This table collects calculated maximum atomic spin moment and formation energy for 13 crystals of three elements, obtained with PBEsol in the unnamed plane-wave code. The column for mean atomic mass follows from the formula of each crystal and does not depend on the calculations.

\begin{tabular}{lrrrr}
\hline
crystal & structure & max. spin moment of an atom (μB) & formation energy (eV/atom) & mean atomic mass (u) \\
\hline
Fe8Co3Ni & Pm-3m & 2.68 & 0.55 & 56.85 \\
Co2Ni2Ru & R-3m & 1.40 & 0.13 & 67.26 \\
Co3Cu3Sn2 & R3m & 1.44 & 0.10 & 75.61 \\
FeCo2Ni & P3m1 & 2.27 & 0.02 & 58.10 \\
FeNi6Cu & Cmmm & 2.72 & -0.03 & 58.94 \\
Fe2Co3Ni3 & Fmmm & 2.65 & -0.04 & 58.07 \\
Fe7Ni3Pt4 & Pm & 2.78 & -0.14 & 96.24 \\
TiZnAu6 & P4/mmm & 0.00 & -0.15 & 161.88 \\
HoRu2Sn2 & I4/mmm & 3.56 & -0.24 & 120.90 \\
LaCeZn4 & Imm2 & 0.33 & -0.28 & 90.09 \\
CsErS4 & P4/nbm & 2.69 & -1.26 & 71.40 \\
Hf3VN4 & Cmmm & 0.92 & -1.66 & 80.31 \\
MgCoO2 & R-3m & 2.50 & -1.67 & 28.81 \\
\hline
\end{tabular}

No clear connection between the mean atomic mass and the maximum atomic spin moment can be seen in this table. Among these crystals, the maximum atomic spin moment is largest for HoRu2Sn2 (3.56 μB) and smallest for TiZnAu6 (0.00 μB). Grouping the crystals shows that the 5 which contain iron reach a mean maximum atomic spin moment of 2.62 μB, against 1.60 μB for the others.